### Calculated volume per atom and band gap for crystals that contain strontium

For 7 crystals that contain strontium, volume per atom and band gap as calculated with LDA using SIESTA. Unlike the other columns, mean atomic mass follows directly from the formula.

| crystal | mean atomic mass (u) | volume per atom (Å³) | band gap (eV) |
|---|---|---|---|
| Sr3Co2Br2O5 (I4/mmm) | 51.7 | 15.17 | 0.0 |
| BaSr3BiSb (Imm2) | 121.8 | 36.33 | 0.0 |
| SrCd2SbP (P3m1) | 93.0 | 25.14 | 0.0 |
| SrCaRu4P4 (Cmmm) | 65.6 | 16.03 | 0.0 |
| SrZrO3 (P4/mbm) | 45.4 | 13.45 | 3.2 |
| Sr2ZnWO6 (Fm-3m) | 52.0 | 12.13 | 2.8 |
| SrCaF4 (R-3m) | 33.9 | 13.95 | 6.9 |

Mostly, a crystal with a larger volume per atom also has a higher mean atomic mass. For SrCaF4 the volume per atom is larger than for Sr2ZnWO6 (13.95 Å³, 12.13 Å³), but the mean atomic mass is lower (33.9 u, 52.0 u). The 3 crystals that contain oxygen have a mean volume per atom of 13.58 Å³, the others 22.86 Å³. BaSr3BiSb tops the table in volume per atom with 36.33 Å³, and Sr2ZnWO6 comes last with 12.13 Å³.

LDA generally yields volumes a little smaller than measured ones, and densities correspondingly a little too high. Whether each of these crystals can be made is not shown by such calculations, and some are known only on paper.